Minimum optical phonon frequency and formation energy across crystals that contain germanium

Below are minimum optical phonon frequency and formation energy of 10 crystals that contain germanium. None of the values is measured. They were computed in MACE 0.3.16 with MACE-MPA-0.

```json
[
  {"crystal": "Zr3CoPd2Ge3", "structure": "Amm2", "min. optical phonon at Γ (cm⁻¹)": 88.82, "formation energy (eV/atom)": -0.81},
  {"crystal": "GeBi2Te2S2", "structure": "Cm", "min. optical phonon at Γ (cm⁻¹)": -130.86, "formation energy (eV/atom)": -0.16},
  {"crystal": "LiLaAg4Ge4", "structure": "P4mm", "min. optical phonon at Γ (cm⁻¹)": -35.26, "formation energy (eV/atom)": -0.16},
  {"crystal": "NiIrSiGe", "structure": "Pmm2", "min. optical phonon at Γ (cm⁻¹)": 82.45, "formation energy (eV/atom)": -0.32},
  {"crystal": "TaSiGe", "structure": "I4mm", "min. optical phonon at Γ (cm⁻¹)": 138.76, "formation energy (eV/atom)": -0.28},
  {"crystal": "PdSiGe", "structure": "P4/nmm", "min. optical phonon at Γ (cm⁻¹)": -143.73, "formation energy (eV/atom)": 0.01},
  {"crystal": "Ge3SeS2", "structure": "Immm", "min. optical phonon at Γ (cm⁻¹)": -91.73, "formation energy (eV/atom)": -0.20},
  {"crystal": "SiGeSn2O8", "structure": "P3m1", "min. optical phonon at Γ (cm⁻¹)": -214.05, "formation energy (eV/atom)": -1.74},
  {"crystal": "GeSn6C5", "structure": "P31m", "min. optical phonon at Γ (cm⁻¹)": 79.89, "formation energy (eV/atom)": 0.70},
  {"crystal": "SiGe2C3", "structure": "Cm", "min. optical phonon at Γ (cm⁻¹)": 148.03, "formation energy (eV/atom)": 0.47}
]
```

There is no clear pattern between the formation energy and the minimum optical phonon frequency in this data. GeSn6C5 has the highest formation energy in the table: 0.70 eV/atom. SiGeSn2O8 has the lowest: -1.74 eV/atom.

In the table below, a negative frequency denotes an imaginary one. A structure with an imaginary frequency is not stable in this form.